## Mean nearest-neighbour distance and density for a set of crystals of space group Pmma

The following values of mean nearest-neighbour distance and density were calculated for 8 crystals of space group Pmma with EAM, using LAMMPS. Unlike the other columns, the mean atomic mass follows directly from the formula.

```
crystal,mean atomic mass (u),mean nearest-neighbour distance (Å),density (g/cm³)
Fe3Co,57,2.463,8.138
Fe2CoNi,57,2.508,8.375
FeCoNi2,58,2.505,8.643
CoAg,83,2.660,9.706
CuAg,86,2.681,9.716
WMo3,118,2.729,12.432
TiPt,121,2.814,12.437
TiAu,122,2.932,11.343
```

The density ranges from 8.138 g/cm³ for Fe3Co to 12.437 g/cm³ for TiPt. The density and the mean atomic mass generally rise together across the table. The tendency does not hold for WMo3 and TiAu. Although WMo3 has the higher density, 12.432 g/cm³ compared with 11.343 g/cm³, its mean atomic mass of 118 u is lower than the 122 u of TiAu. TiAu is the less dense of the two, although its atoms are heavier than those of WMo3. The reason is the volume per atom, which is 17.9 Å³ for TiAu against 15.8 Å³ for WMo3. For the 4 crystals that contain cobalt, the mean density is 8.716 g/cm³. For the remaining crystals it is 11.482 g/cm³.